Films that contain bismuth: electron affinity, band gap and ionisation energy

Here is a table of 8 films that contain bismuth with their electron affinity, band gap and ionisation energy, all calculated with r2SCAN+rVV10 in VASP. All structures used here come from an earlier relaxation with PBEsol.

| crystal | crystal structure | film | electron affinity (eV) | band gap (eV) | ionisation energy (eV) |
|---|---|---|---|---|---|
| Bi2Se3(100) | Pnma | 5.8 Å | 4.4 | 1.266 | 5.652 |
| GaBiO3(11-20) | R3c | 8.3 Å | 4.0 | 2.638 | 6.679 |
| KBiS2(11-20) | R-3m | 6.1 Å | 3.4 | 0.968 | 4.340 |
| AgBiS2(11-20) | R-3m | 8.0 Å | 3.8 | 1.007 | 4.826 |
| Bi2O3(001) | P-42_1c | 11.1 Å | 4.7 | 2.123 | 6.826 |
| BaLaHfBiO6(001) | – | 9 Å, Bi at the surface | 2.3 | 3.162 | 5.494 |
| Al3InBi3As(010) | Cm | 8.9 Å | 3.9 | 0.807 | 4.727 |
| GaBi(110) | zinc blende | 4.5 Å | 3.8 | 0.777 | 4.548 |

At the top end of the electron affinity column sits Bi2O3(001) with 4.7 eV. At the bottom end sits BaLaHfBiO6(001) with 2.3 eV. On the whole, the ionisation energy rises along with the electron affinity: where the electron affinity is larger, the ionisation energy is usually higher too. The trend does not hold everywhere. GaBi(110) has a larger electron affinity than BaLaHfBiO6(001) (3.8 eV vs. 2.3 eV), and still its ionisation energy (4.548 eV) is lower than that of BaLaHfBiO6(001) (5.494 eV).